Crystals of four elements: density and formation energy

The table below lists the density and formation energy of 20 crystals of four elements, calculated with SevenNet-l3i5 in SevenNet.

```
crystal       structure  density (g/cm³)  formation energy (eV/atom)
CdSiH3F3           Pmmm              2.9                       -1.19
Li2GeTeO6            R3              5.3                       -1.51
Mg5TeSe2S2         Imm2              2.9                       -1.22
GaCdSbSe            R3m              5.3                       -0.39
Sr2ZrSnO6          Pmna              5.7                       -2.73
Ba3Ti2SnO9         Cmmm              6.3                       -2.78
Al2GaInP4           R3m              3.4                       -0.47
TiCo6SiGe5        P-6m2              7.9                       -0.39
Sr3Zr2Nb2O12       R-3m              4.9                       -2.98
ScGa2InN4         P-42m              5.5                       -0.60
Sr2HfTiO6         Fm-3m              6.3                       -3.25
Zn4Te2SeS          Amm2              5.1                       -0.58
LiAgBi2O6            R3              7.4                       -0.89
TaInSn2O6        P4/mmm              7.4                       -1.70
RbAlSiO4           P6_3              3.1                       -2.79
SiGeSn4O8          P3m1              5.0                       -1.43
YScAlN3            Imm2              4.8                       -1.45
CaTi2GeO6         Fm-3m              4.3                       -2.52
Cd2HgSe2S         I-4m2              5.9                       -0.49
SrHfPb2O6         Fm-3m              7.5                       -1.67
```

The formation energy and the density appeared unrelated for this set. The mean density was 3.8 g/cm³ among the 3 crystals that contain aluminium and 5.6 g/cm³ among the rest.